### Calculated maximum zone-centre phonon frequency without LO shift, minimum optical phonon frequency and mean nearest-neighbour distance for crystals with the antifluorite structure

We calculated the maximum zone-centre phonon frequency without LO shift, minimum optical phonon frequency and mean nearest-neighbour distance of 14 crystals with the antifluorite structure with r2SCAN, using GPAW. The table shows the results.

```json
[
  {"crystal": "Mg2Sb", "max. phonon at Γ, no LO shift (cm⁻¹)": 185.26, "min. optical phonon at Γ (cm⁻¹)": 168.4, "mean nearest-neighbour distance (Å)": 2.971},
  {"crystal": "Al2Pb", "max. phonon at Γ, no LO shift (cm⁻¹)": 154.83, "min. optical phonon at Γ (cm⁻¹)": 140.9, "mean nearest-neighbour distance (Å)": 2.963},
  {"crystal": "Mg2Pb", "max. phonon at Γ, no LO shift (cm⁻¹)": 220.54, "min. optical phonon at Γ (cm⁻¹)": 177.2, "mean nearest-neighbour distance (Å)": 2.956},
  {"crystal": "Mg2Sn", "max. phonon at Γ, no LO shift (cm⁻¹)": 228.06, "min. optical phonon at Γ (cm⁻¹)": 194.5, "mean nearest-neighbour distance (Å)": 2.926},
  {"crystal": "Ag2Pb", "max. phonon at Γ, no LO shift (cm⁻¹)": 119.40, "min. optical phonon at Γ (cm⁻¹)": 80.9, "mean nearest-neighbour distance (Å)": 2.876},
  {"crystal": "In2Au", "max. phonon at Γ, no LO shift (cm⁻¹)": 120.96, "min. optical phonon at Γ (cm⁻¹)": 116.6, "mean nearest-neighbour distance (Å)": 2.846},
  {"crystal": "Cd2Si", "max. phonon at Γ, no LO shift (cm⁻¹)": 179.36, "min. optical phonon at Γ (cm⁻¹)": 101.8, "mean nearest-neighbour distance (Å)": 2.776},
  {"crystal": "In2Pt", "max. phonon at Γ, no LO shift (cm⁻¹)": 137.40, "min. optical phonon at Γ (cm⁻¹)": 136.4, "mean nearest-neighbour distance (Å)": 2.771},
  {"crystal": "Mg2Ge", "max. phonon at Γ, no LO shift (cm⁻¹)": 260.15, "min. optical phonon at Γ (cm⁻¹)": 220.3, "mean nearest-neighbour distance (Å)": 2.760},
  {"crystal": "Mg2Si", "max. phonon at Γ, no LO shift (cm⁻¹)": 284.89, "min. optical phonon at Γ (cm⁻¹)": 264.0, "mean nearest-neighbour distance (Å)": 2.745},
  {"crystal": "Al2Pt", "max. phonon at Γ, no LO shift (cm⁻¹)": 294.96, "min. optical phonon at Γ (cm⁻¹)": 236.3, "mean nearest-neighbour distance (Å)": 2.561},
  {"crystal": "Al2Ir", "max. phonon at Γ, no LO shift (cm⁻¹)": 323.70, "min. optical phonon at Γ (cm⁻¹)": 242.1, "mean nearest-neighbour distance (Å)": 2.538},
  {"crystal": "Zn2Si", "max. phonon at Γ, no LO shift (cm⁻¹)": 238.99, "min. optical phonon at Γ (cm⁻¹)": 135.3, "mean nearest-neighbour distance (Å)": 2.527},
  {"crystal": "Al2Ni", "max. phonon at Γ, no LO shift (cm⁻¹)": 318.49, "min. optical phonon at Γ (cm⁻¹)": 280.1, "mean nearest-neighbour distance (Å)": 2.444}
]
```

Crystals with a higher maximum zone-centre phonon frequency without LO shift mostly have a smaller mean nearest-neighbour distance. The tendency does not hold for Mg2Sb and Ag2Pb. Although the maximum zone-centre phonon frequency without LO shift of Mg2Sb is higher (185.26 cm⁻¹ against 119.40 cm⁻¹), its mean nearest-neighbour distance is larger (2.971 Å against 2.876 Å). For Mg2Si 2.745 Å, Mg2Ge 2.760 Å, Mg2Sn 2.926 Å, Mg2Pb 2.956 Å, one element goes down its group from crystal to crystal, and each step raises the mean nearest-neighbour distance.